Films with (0001) faces: minimum direct gap, ionisation energy and electron affinity

The table below lists the minimum direct gap, ionisation energy and electron affinity of 9 films with (0001) faces, calculated with r2SCAN+rVV10 in VASP. Structural relaxation was done separately, with PBE, prior to the calculations reported here.

| crystal | crystal structure | film | minimum direct gap (eV) | ionisation energy (eV) | electron affinity (eV) |
|---|---|---|---|---|---|
| GeO2(0001) | P3_121 | 7.7 Å | 3.1 | 8.66 | 5.6 |
| Te(0001) | P3_121 | 6.0 Å | 1.0 | 5.80 | 5.3 |
| In2O3(0001) | R-3c | 12.3 Å | 1.7 | 6.55 | 4.9 |
| SiO2(0001) | P3_221 | 7.3 Å | 4.0 | 8.82 | 4.9 |
| SiSn(0001) | P-6m2 | 14.1 Å, H-capped | 0.4 | 4.58 | 4.1 |
| Si3N4(0001) | – | 7 Å, N at the surface | 2.3 | 6.01 | 3.8 |
| Si15Sb2N18(0001) | – | 7 Å, Sb at the surface | 1.8 | 5.44 | 3.7 |
| La2O3(0001) | P-3m1 | 6.2 Å | 4.5 | 5.88 | 1.5 |
| Al2O3(0001) | R-3c | 13.1 Å | 5.5 | 6.88 | 1.4 |

The minimum direct gap and the ionisation energy move largely in step, and a higher ionisation energy is found mostly among the crystals whose minimum direct gap is larger. Among the crystals that break the pattern are La2O3(0001) and GeO2(0001), where a larger minimum direct gap for La2O3(0001) (4.5 eV against 3.1 eV) goes with a lower ionisation energy (5.88 eV against 8.66 eV).